### Worked example: Fermi velocity and basal-plane phonon-limited resistivity at 300 K of crystals that contain selenium

Consider the 9 crystals that contain selenium in the table below, whose Fermi velocity and basal-plane phonon-limited resistivity at 300 K have been obtained from r2SCAN calculations run in the unnamed plane-wave code. Unlike the other columns, the mean atomic mass needs no calculation of this kind, since it follows from the formula.

| crystal | structure | mean atomic mass (u) | mean Fermi velocity (×10⁵ m/s) | basal-plane phonon-limited resistivity at 300 K (μΩ cm) |
|---|---|---|---|---|
| Sc2AsSe | R-3m | 61.0 | 5.638 | 18 |
| Sc2GeSe | R-3m | 60.4 | 5.574 | 24 |
| Sc2PSe | R-3m | 50.0 | 5.609 | 15 |
| PdTeSe | P3m1 | 104.3 | 5.815 | 25 |
| NiTeSe | P3m1 | 88.4 | 5.183 | 23 |
| Sc2TeSe | R-3m | 74.1 | 3.291 | 55 |
| ScSe | NiAs type | 62.0 | 4.067 | 46 |
| PdSe | NiAs type | 92.7 | 5.068 | 52 |
| Sc2SeS | R-3m | 50.2 | 4.110 | 38 |

If we order the crystals by Fermi velocity, the basal-plane phonon-limited resistivity at 300 K mostly decreases along the list, so a higher Fermi velocity tends to come with a lower basal-plane phonon-limited resistivity at 300 K. PdTeSe and Sc2PSe go against this tendency. PdTeSe has the higher Fermi velocity (5.815 ×10⁵ m/s against 5.609 ×10⁵ m/s), yet its basal-plane phonon-limited resistivity at 300 K is higher: 25 μΩ cm against 15 μΩ cm. The Fermi velocity ranges from 3.291 ×10⁵ m/s for Sc2TeSe up to 5.815 ×10⁵ m/s for PdTeSe.